# Crystals of three elements: volume per atom, density and elastic constant C44

This table gives calculated volume per atom, density and elastic constant C44 of 8 crystals of three elements. The calculations were done with SevenNet-l3i5 in SevenNet.

\begin{tabular}{lrrr}
\hline
crystal & volume per atom (Å³) & density (g/cm³) & C44 (GPa) \\
\hline
ScAl5N6 (R3) & 11.19 & 3.3 & 100 \\
MgGeN2 (P3m1) & 12.31 & 4.2 & 54 \\
TiVO4 (P-42\_1m) & 10.50 & 4.3 & 70 \\
LiNbO3 (R-3c) & 11.15 & 4.4 & 87 \\
SrSbP (P4/nmm) & 29.18 & 4.6 & 1 \\
LiZnAs (half-Heusler) & 17.81 & 4.6 & 35 \\
Mn3Zn2Au (P-3m1) & 14.69 & 9.3 & 29 \\
Nb2Co9Mo (R3m) & 11.94 & 9.4 & 52 \\
\hline
\end{tabular}

No crystal in the table exceeds the elastic constant C44 of ScAl5N6, 100 GPa, and none falls below that of SrSbP, 1 GPa. For most crystals, the larger the volume per atom, the lower the elastic constant C44. Compare ScAl5N6 and TiVO4. With 11.19 Å³, the volume per atom of ScAl5N6 is larger than the 10.50 Å³ of TiVO4, yet its elastic constant C44, 100 GPa, is higher than 70 GPa.